## Computed band gap, formation energy and density across crystals of space group R-3m that contain selenium

This table gathers calculated values of band gap, formation energy and density for 9 crystals of space group R-3m that contain selenium. The calculations used HSE06 and were run in the unnamed code.

```json
[
  {"crystal": "KInSe2", "band gap (eV)": 2.0, "formation energy (eV/atom)": -0.9666, "density (g/cm³)": 4.7},
  {"crystal": "Sn2SeS3", "band gap (eV)": 1.6, "formation energy (eV/atom)": -0.4145, "density (g/cm³)": 4.7},
  {"crystal": "GaCuSe2", "band gap (eV)": 1.0, "formation energy (eV/atom)": -0.3779, "density (g/cm³)": 5.3},
  {"crystal": "SnPb6Se7", "band gap (eV)": 0.6, "formation energy (eV/atom)": -0.5763, "density (g/cm³)": 7.8},
  {"crystal": "Sn2Pb3Se5", "band gap (eV)": 0.3, "formation energy (eV/atom)": -0.5199, "density (g/cm³)": 7.3},
  {"crystal": "InAuSe2", "band gap (eV)": 0.0, "formation energy (eV/atom)": -0.2301, "density (g/cm³)": 8.8},
  {"crystal": "Pt4GeSe5", "band gap (eV)": 0.0, "formation energy (eV/atom)": -0.0785, "density (g/cm³)": 11.3},
  {"crystal": "InCuSe2", "band gap (eV)": 0.0, "formation energy (eV/atom)": -0.3820, "density (g/cm³)": 6.8},
  {"crystal": "CoNiSe2", "band gap (eV)": 0.0, "formation energy (eV/atom)": -0.2669, "density (g/cm³)": 6.0}
]
```

Crystals with a higher formation energy tend to have a smaller band gap. For Sn2SeS3 and SnPb6Se7 the pattern is reversed: Sn2SeS3 leads in formation energy (−0.4145 eV/atom against −0.5763 eV/atom), yet its band gap is larger (1.6 eV against 0.6 eV). Among these crystals, Pt4GeSe5 has the highest formation energy (−0.0785 eV/atom) and KInSe2 the lowest (−0.9666 eV/atom).